The 11 crystals of two elements below are listed with their density and formation energy, computed by PBEsol in Quantum ESPRESSO. Unlike the other columns, the mean atomic mass requires no calculation beyond the formula.

| crystal | density (g/cm³) | mean atomic mass (u) | formation energy (eV/atom) |
|---|---|---|---|
| CoMo (CsCl type) | 9.90 | 77 | 0.3075 |
| HgSn3 (P6_3/mmc) | 9.09 | 139 | 0.0091 |
| CuSn3 (P4/mmm) | 7.87 | 105 | 0.0640 |
| PbS (NiAs type) | 7.62 | 120 | -0.5008 |
| ZnTe (NiAs type) | 7.04 | 96 | -0.1392 |
| TiCr2 (P6_3/mmc) | 6.47 | 51 | -0.0987 |
| Al3Pb (Cu3Au type) | 5.79 | 72 | 0.2726 |
| Al2O3 (Cmcm) | 4.16 | 20 | -2.8574 |
| SiGe (Pnnm) | 3.94 | 50 | 0.0257 |
| SiC (P6_3mc) | 3.22 | 20 | -0.2788 |
| K2Br3 (R-3c) | 3.05 | 64 | -1.3059 |

Crystals with a higher mean atomic mass tend to have a higher density. Counter to this, PbS combines a higher mean atomic mass than CoMo (120 u against 77 u) with a lower density (7.62 g/cm³ against 9.90 g/cm³). The lower density of PbS compared with CoMo, in spite of heavier atoms, is due to the room the atoms take up. The volume per atom is 26.1 Å³ in PbS and 13.0 Å³ in CoMo.